### Table of distance to the site's neighbours and change in volume per atom: point defects in crystals that contain nickel

Each row below is one of 10 point defects in crystals that contain nickel, with its distance to the site's neighbours and change in volume per atom as calculated by VASP 6.6.1 using PBEsol.

| crystal | crystal structure | defect | mean distance to neighbours (Å) | change in volume (%) |
|---|---|---|---|---|
| KNiF3 | cubic perovskite | Al-doped, cell of 30 atoms | 1.83 | 0.992 |
| NiF2 | P4_2/mnm | Fe-doped, cell of 24 atoms | 2.01 | 1.334 |
| Ni3Pb2S2 | R-3m | 12.5% P | 2.18 | -0.917 |
| CoNiMoSi3 | R3m | 14.3% Fe | 2.33 | 0.115 |
| ZrNi2 | cubic Laves | 6.25% Fe | 2.43 | -0.208 |
| NiSi2 | I4/mmm | Al-doped, −0.75% biaxial strain in the (001) plane, cell of 24 atoms | 2.46 | 3.358 |
| Fe2Ni9Pt | Cmmm | 11.1% Al | 2.51 | 1.764 |
| NiRhAs | P4/nmm | 12.5% Zn | 2.51 | -0.289 |
| Hf5Co4Ni | P4/mmm | 20% Sc | 2.72 | -0.682 |
| Ti4Ni4Si3Ge | Pm | 25% Ag | 2.72 | 4.964 |

We see no clear connection between change in volume per atom and distance to the site's neighbours across these crystals.